Listed here are the gap between filled and empty levels and substitution energy of 6 point defects in crystals that contain calcium. All values were obtained from r2SCAN calculations run in VASP.

\begin{tabular}{lrrrr}
\hline
crystal & crystal structure & defect & gap between filled and empty levels (eV) & substitution energy (eV) \\
\hline
Ca2Sn3O8 & C2/m & Ta-doped, cell of 26 atoms & 0.00 & -2.488 \\
CaMg2Bi2 & P-3m1 & Sb-doped, cell of 30 atoms & 1.11 & -0.431 \\
CaC2 & C2/c & P-doped, cell of 24 atoms & 0.00 & 1.244 \\
CaGa2O4 & spinel & Cd-doped, cell of 28 atoms & 3.11 & 3.506 \\
BaCaTi2O6 & Amm2 & Pb-doped, cell of 40 atoms & 2.67 & 4.373 \\
Ca3SiO & Imma & P-doped, cell of 30 atoms & 0.00 & 6.225 \\
\hline
\end{tabular}

Within this table, substitution energy cannot be predicted from gap between filled and empty levels in any evident way.

The defect energies refer to neutral defects, with atoms exchanged with the pure elements.